## Point defects in crystals that contain silicon compared by maximum gap near the Fermi level, change in volume per atom and distance to the site's neighbours

For 12 point defects in crystals that contain silicon, the table gives maximum gap near the Fermi level, change in volume per atom and distance to the site's neighbours. Everything in it was computed with PBEsol in VASP.

<table>
<tr><th>crystal</th><th>crystal structure</th><th>defect</th><th>max. gap near the Fermi level (eV)</th><th>change in volume (%)</th><th>mean distance to neighbours (Å)</th></tr>
<tr><td>Ru2Si3</td><td>P-4c2</td><td>6.25% Co</td><td>0.495</td><td>−0.9</td><td>2.359</td></tr>
<tr><td>ZrSiC2</td><td>P3m1</td><td>Hf-doped, cell of 32 atoms</td><td>0.733</td><td>−0.2</td><td>2.121</td></tr>
<tr><td>Mg3ZnSi4N8</td><td>P1</td><td>12.5% O</td><td>2.435</td><td>2.7</td><td>1.730</td></tr>
<tr><td>Si9Ge</td><td>R3m</td><td>3.7% P</td><td>0.437</td><td>−0.7</td><td>2.366</td></tr>
<tr><td>TiSi2C3</td><td>P6_3mc</td><td>5.56% N</td><td>1.067</td><td>−0.6</td><td>1.929</td></tr>
<tr><td>HfSiSn2O8</td><td>Cmmm</td><td>P-doped, cell of 24 atoms</td><td>0.572</td><td>3.9</td><td>2.263</td></tr>
<tr><td>SiGe3</td><td>R3m</td><td>Ga-doped, cell of 28 atoms</td><td>0.229</td><td>0.1</td><td>2.407</td></tr>
<tr><td>Si2GeN4</td><td>Cc</td><td>Al-doped, cell of 28 atoms</td><td>3.023</td><td>1.5</td><td>1.879</td></tr>
<tr><td>Si3Sn3N8</td><td>P-6</td><td>O-doped, cell of 28 atoms</td><td>1.003</td><td>1.1</td><td>1.812</td></tr>
<tr><td>SiC</td><td>R3m</td><td>Sb-doped, cell of 40 atoms</td><td>1.787</td><td>2.3</td><td>2.066</td></tr>
<tr><td>SiO2</td><td>P4_2/mnm</td><td>Bi-doped, cell of 24 atoms</td><td>2.080</td><td>11.2</td><td>2.103</td></tr>
<tr><td>Si</td><td>diamond</td><td>Sb-doped, cell of 32 atoms</td><td>0.362</td><td>1.4</td><td>2.570</td></tr>
</table>

The largest distance to the site's neighbours here belongs to Sb-doped Si, at 2.570 Å. The smallest distance to the site's neighbours belongs to Mg3ZnSi4N8 with 12.5% O, at 1.730 Å. Crystals with a larger distance to the site's neighbours mostly have a smaller maximum gap near the Fermi level, though not in every case. One exception is Bi-doped SiO2 compared with O-doped Si3Sn3N8: the distance to the site's neighbours of Bi-doped SiO2 is larger (2.103 Å against 1.812 Å), but its maximum gap near the Fermi level is larger, at 2.080 eV against 1.003 eV. Averaged over the 3 crystals that contain nitrogen, the distance to the site's neighbours is 1.807 Å, compared with 2.243 Å for the others.